## Formation energy and maximum atomic spin moment for a set of crystals of space group P3m1

For this part of the work we calculated the formation energy and maximum atomic spin moment of 15 crystals of space group P3m1, using PBEsol as implemented in VASP 6.6.1, and the results are collected in the table below. The mean atomic mass depends only on the formula, so it is not an outcome of the calculations.

```
crystal	formation energy (eV/atom)	max. spin moment of an atom (μB)	mean atomic mass (u)
CoCuRu	0.22	1.3	74.5
Co2RhMo	0.09	1.6	79.2
Co3Ni2Ru	0.09	1.7	65.9
Co11Pd3	0.08	1.7	69.1
FeCo4Ni	0.02	2.2	58.4
Al2CoCu	-0.04	1.7	44.1
VSi4C5	-0.12	0.4	22.3
VWN2	-0.64	0.5	65.7
Zn5NiO6	-1.32	1.5	40.1
MgMnCdO3	-1.62	4.3	39.9
Mg3MnZn2O6	-2.05	4.3	29.6
Sr3ZrRuSnO9	-2.52	1.4	47.9
Sr3ZrHfRuO9	-2.93	1.4	51.8
ZrHfVO6	-3.06	1.1	46.3
LaGdO3	-3.53	6.8	68.8
```

Knowing the maximum atomic spin moment of a crystal in this table tells us little about its formation energy. The largest maximum atomic spin moment in the table belongs to LaGdO3 (6.8 μB), and the smallest to VSi4C5 (0.4 μB).